# Density of states near the Fermi level, mean nearest-neighbour distance and Fermi velocity of crystals of space group P6/mmm: calculated values

We calculated the density of states near the Fermi level, mean nearest-neighbour distance and Fermi velocity of 8 crystals of space group P6/mmm with PW91, running GPAW 26.7.0, and the values are set out in the table below.

| crystal | DOS within 0.2 eV of the Fermi level (states/eV per atom) | mean nearest-neighbour distance (Å) | mean Fermi velocity (×10⁵ m/s) |
|---|---|---|---|
| MnB2 | 0.320 | 1.906 | 4.812 |
| ScB2 | 0.310 | 2.050 | 5.926 |
| HfC2 | 0.280 | 2.070 | 8.768 |
| HfGa2 | 0.370 | 2.650 | 6.622 |
| Si2Sn | 0.595 | 2.672 | 9.983 |
| LaSi2 | 0.707 | 2.680 | 5.795 |
| LaCu2 | 0.646 | 2.725 | 5.187 |
| LaGa2 | 0.540 | 2.790 | 4.662 |

The mean nearest-neighbour distance ranged from 1.906 Å for MnB2 to 2.790 Å for LaGa2. Crystals with a larger mean nearest-neighbour distance tended to have a higher density of states near the Fermi level as well. An exception was found in HfC2 and MnB2. Although the mean nearest-neighbour distance was larger for HfC2 (2.070 Å) than for MnB2 (1.906 Å), the density of states near the Fermi level of HfC2 was lower: 0.280 states/eV per atom against 0.320 states/eV per atom.